Computed band gap, mean nearest-neighbour distance and ionisation energy for films that contain calcium

For 8 films that contain calcium, the band gap, mean nearest-neighbour distance and ionisation energy given below were calculated with r2SCAN in VASP 6.6.1.

```
crystal          crystal structure    film  band gap (eV)  mean nearest-neighbour distance (Å)  ionisation energy (eV)
CaAl2O4(010)                P2_1/m   7.5 Å           4.57                                 1.93                     5.6
CaLiN(010)                    Pnma   7.3 Å           1.02                                 2.07                     3.1
CaF2(010)                   Pmc2_1   8.3 Å           6.38                                 2.23                     8.3
CaCuP(11-20)              P6_3/mmc   6.0 Å           0.78                                 2.45                     4.2
CaCl2(010)                    Pnnm   9.6 Å           5.94                                 2.70                     8.1
CaZn2Sb2(10-11)              P-3m1  13.6 Å           0.59                                 2.75                     4.0
CaSe(110)                rock salt   8.3 Å           2.49                                 2.86                     4.7
Ca2AuBi(110)               Heusler  10.6 Å           0.31                                 3.14                     3.3
```

Among these crystals, the band gap is largest for CaF2(010) (6.38 eV) and smallest for Ca2AuBi(110) (0.31 eV). Crystals with a larger band gap tend to have a higher ionisation energy as well. The trend does not hold for CaLiN(010) relative to CaZn2Sb2(10-11). The band gap is larger for CaLiN(010) (1.02 eV) than for CaZn2Sb2(10-11) (0.59 eV), while the ionisation energy is lower for CaLiN(010) (3.1 eV) than for CaZn2Sb2(10-11) (4.0 eV).